### Computed mean nearest-neighbour distance and Debye temperature for crystals that contain lithium

For 10 crystals that contain lithium, the table gives the mean nearest-neighbour distance and Debye temperature obtained from SevenNet-0 calculations in SevenNet. Unlike the other columns, the mean atomic mass comes from the formula rather than from the calculations.

```
crystal,mean nearest-neighbour distance (Å),mean atomic mass (u),elastic Debye temperature (K)
LiNiO2 (P4/mmm),1.95,24,590
Li7HfO6 (R3),1.96,23,507
Na3LiTa4O12 (R32),2.06,50,451
Li2Ga2SO3 (Pc),1.96,29,402
LiSc2NbO6 (Pm),1.98,29,389
Li2NbAsO6 (R3),1.93,28,373
LiNbS2 (P-3m1),2.51,41,351
LiScBi2O7 (C2),2.05,53,296
LiNbS2 (P-6m2),2.51,41,278
Li2Pd4BiAsO8 (P4mm),1.99,53,246
```

The highest Debye temperature in the table belongs to LiNiO2 (590 K), the lowest to Li2Pd4BiAsO8 (246 K). Crystals with a higher Debye temperature mostly have a lower mean atomic mass. The tendency does not hold for Na3LiTa4O12 and Li2NbAsO6. Of the two, Na3LiTa4O12 has the higher Debye temperature (451 K against 373 K), while its mean atomic mass is higher: 50 u against 28 u.